# Calculated band gap and effective electron mass of crystals of space group Pmm2

To get a feel for how such data can be read, we start from a table of 6 crystals of space group Pmm2. Their band gap and effective electron mass were calculated with r2SCAN in GPAW.

```
crystal    band gap (eV)  electron mass (mₑ)
ZrHfGe2O6           1.66               0.525
Ta3NbO10            2.24               0.606
Zr3HfO8             4.70               0.867
Sr2ZrTiO6           2.87               1.910
Rb2TaNbO6           2.72               0.571
MgGeSeC             0.47               0.349
```

Of all the crystals listed, Zr3HfO8 has the largest band gap (4.70 eV) and MgGeSeC the smallest (0.47 eV). As a rule of thumb for this table, a larger effective electron mass mostly comes with a larger band gap, even if not every pair of crystals follows it.

Not every pair follows the trend, however. Ta3NbO10 has a larger effective electron mass than Rb2TaNbO6, with 0.606 mₑ compared with 0.571 mₑ, but its band gap of 2.24 eV is smaller than the 2.72 eV of Rb2TaNbO6. It can also help to split the table into groups. The 3 crystals that contain zirconium have a mean band gap of 3.08 eV, while the rest have a mean of 1.81 eV.